### Crystals that contain copper: mean nearest-neighbour distance, formation energy, minimum optical phonon frequency and maximum zone-centre phonon frequency without LO shift

We look at 19 crystals that contain copper. Their mean nearest-neighbour distance, formation energy, minimum optical phonon frequency and maximum zone-centre phonon frequency without LO shift were calculated with MACE-MPA-0. The code was MACE 0.3.16.

```
crystal      structure  mean nearest-neighbour distance (Å)  formation energy (eV/atom)  min. optical phonon at Γ (cm⁻¹)  max. phonon at Γ, no LO shift (cm⁻¹)
Mg5CuO6           P2/m                               2.0793                      −2.422                            89.93                                   567
Li6CuCl8         Fm-3m                               2.5230                      −1.642                            61.94                                   351
ZnCuSn4O10        Amm2                               2.0255                      −1.555                           −34.46                                   667
ZnCuO2           P-6m2                               2.0105                      −1.008                           124.92                                   418
ZnCu5O6           Amm2                               1.9693                      −0.727                            40.17                                   510
La2CoCuSb4       P-4m2                               2.9183                      −0.678                           −41.76                                   166
NaLiCu2S2         Immm                               2.2916                      −0.662                           −29.17                                   407
InCuO             Cmme                               2.0349                      −0.541                           −37.11                                   612
Al4CuIr           I422                               2.5749                      −0.468                           133.00                                   345
Al3Ni2Cu3        P-6m2                               2.3960                      −0.289                            29.79                                   361
CuAu2Sn3          C2/m                               2.7499                      −0.134                            23.70                                   179
In3Ni2Cu          Cmmm                               2.6450                      −0.132                            60.89                                   216
Cu4Pt             Immm                               2.5623                      −0.082                            81.13                                   218
Ti4NiCu5        P4/mmm                               2.5927                      −0.043                            73.10                                   238
GaInCo2Cu2       P-6m2                               2.4395                       0.089                           −45.63                                   256
Zn2CuAuSi2        F222                               2.5166                       0.098                            30.98                                   340
TiCuAgW           P4mm                               2.7194                       0.116                            64.04                                   188
Cd2CuAuSi2        F222                               2.6644                       0.181                            45.67                                   246
TaCu3       Cu3Au type                               2.7021                       0.353                            69.84                                   164
```

Compare mean nearest-neighbour distance and maximum zone-centre phonon frequency without LO shift. In most cases, the crystal with the larger mean nearest-neighbour distance has the lower maximum zone-centre phonon frequency without LO shift. Compare Mg5CuO6 with ZnCuO2. Mg5CuO6 has the larger mean nearest-neighbour distance: 2.0793 Å against 2.0105 Å. Its maximum zone-centre phonon frequency without LO shift is higher, though: 567 cm⁻¹ against 418 cm⁻¹. The mean nearest-neighbour distance of ZnCuSn4O10 is 2.0255 Å. For ZnCuO2, it is 2.0105 Å, nearly the same. But the maximum zone-centre phonon frequency without LO shift values are 667 cm⁻¹ and 418 cm⁻¹. The mean nearest-neighbour distance ranges from 1.9693 Å for ZnCu5O6 to 2.9183 Å for La2CoCuSb4. Read the negative entries in this table as imaginary frequencies. An imaginary frequency means that the structure is not stable in this form.